For 10 crystals that contain iron we have calculated the formation energy and net spin moment per atom outside the frozen 4f shells with PBE, using VASP, and the results are collected in the following table. The mean atomic mass needs no calculation of this kind, since the formula determines it.

<table>
<tr><th>crystal</th><th>structure</th><th>mean atomic mass (u)</th><th>formation energy (eV/atom)</th><th>net moment per atom, without frozen 4f (μB)</th></tr>
<tr><td>HoCr2Fe10</td><td>Immm</td><td>63.64</td><td>0.00</td><td>1.322</td></tr>
<tr><td>SmYFe8B2</td><td>P6/mmm</td><td>58.97</td><td>-0.21</td><td>1.274</td></tr>
<tr><td>TbFe9Mo3</td><td>Imm2</td><td>73.03</td><td>-0.01</td><td>1.137</td></tr>
<tr><td>Ho2Mn6Fe11</td><td>R-3m</td><td>67.04</td><td>0.01</td><td>0.784</td></tr>
<tr><td>Pr3Zn8GaFe3</td><td>Pm-3m</td><td>78.87</td><td>-0.12</td><td>0.442</td></tr>
<tr><td>DyFe4Si2</td><td>Pmn2_1</td><td>63.15</td><td>-0.47</td><td>0.000</td></tr>
<tr><td>TbFe3Si2</td><td>P6/mmm</td><td>63.77</td><td>-0.54</td><td>0.000</td></tr>
<tr><td>Dy5Fe2B7</td><td>Cmmm</td><td>71.42</td><td>-0.10</td><td>0.000</td></tr>
<tr><td>Dy3Fe2Si7</td><td>Cmmm</td><td>66.32</td><td>-0.62</td><td>0.000</td></tr>
<tr><td>PrFeNi3B</td><td>P6/mmm</td><td>63.94</td><td>-0.30</td><td>0.000</td></tr>
</table>

On the whole, the net spin moment per atom outside the frozen 4f shells is larger where the formation energy is higher. This is a tendency, not a strict law. Ho2Mn6Fe11 is an exception: its formation energy is higher than that of SmYFe8B2 (0.01 eV/atom against -0.21 eV/atom), yet its net spin moment per atom outside the frozen 4f shells is smaller, 0.784 μB against 1.274 μB. Among the 3 crystals that contain dysprosium, the mean net spin moment per atom outside the frozen 4f shells is 0.000 μB. The remaining crystals have a mean of 0.708 μB. Calculations of this kind do not show whether all of these crystals can be made, and some of them exist only on paper.